This section reports the minimum direct gaps of 11 crystals with the zinc-blende structure. The values were computed at the LDA level using FLEUR MaX-R8.1. Each crystal structure had first been relaxed using r2SCAN. Unlike the other columns, the mean atomic mass comes from the formula alone.

\begin{tabular}{lrr}
\hline
crystal & mean atomic mass (u) & minimum direct gap (eV) \\
\hline
SiC & 20.05 & 4.5 \\
GaN & 41.87 & 1.8 \\
BAs & 42.87 & 3.2 \\
BeSe & 43.99 & 4.1 \\
ZnS & 48.72 & 1.9 \\
MgSe & 51.64 & 2.4 \\
InP & 72.90 & 0.4 \\
MgTe & 75.95 & 2.2 \\
CdSe & 95.69 & 0.3 \\
ZnTe & 96.49 & 1.0 \\
CdTe & 120.00 & 0.4 \\
\hline
\end{tabular}

The minimum direct gap ranges from 0.3 eV for CdSe to 4.5 eV for SiC. The mean atomic mass and the minimum direct gap tend to move in opposite directions. MgSe and GaN run against this tendency. MgSe has the higher mean atomic mass (51.64 u against 41.87 u), yet its minimum direct gap is larger (2.4 eV against 1.8 eV).